Each of the 15 crystals that contain germanium in the table was calculated with PBE in GPAW 26.7.0, and the columns give the volume per atom and density of states near the Fermi level that came out.

```
crystal,structure,volume per atom (Å³),DOS within 0.2 eV of the Fermi level (states/eV per atom)
Co3NiGe4,R3,12.6,0.47
V6SiGe,Pm-3,13.3,1.43
NbNi2Ge,Pmmn,13.6,0.91
NbWSi3Ge,P4mm,14.6,0.25
VGe2,P6_422,14.8,0.65
TiNbSi2Ge2,C2,15.4,0.29
CuGe,P6/mmm,16.4,0.41
LiCd2Ge,F-43m,20.0,0.44
GeSn3C2,I-4m2,20.2,0.12
NaCdAu2Ge2,Imm2,20.9,0.27
Ge7Sn,R3,23.2,0.25
NaGe2,CdI2 type,24.4,0.47
Ge3Sn,R3m,27.0,0.08
SiGe2Pb,P-4m2,27.0,0.10
Ge2Sn,P3m1,27.9,0.07
```

Crystals with a higher density of states near the Fermi level tend to have a smaller volume per atom, though this is not a strict rule. An example that breaks the trend is NaGe2, which has a higher density of states near the Fermi level than NbWSi3Ge (0.47 states/eV per atom and 0.25 states/eV per atom) but a volume per atom that is larger (24.4 Å³ and 14.6 Å³). For the 4 crystals that contain tin, the density of states near the Fermi level averages 0.13 states/eV per atom, compared with 0.52 states/eV per atom for all the others. The density of states near the Fermi level spans the range from 0.07 states/eV per atom for Ge2Sn to 1.43 states/eV per atom for V6SiGe.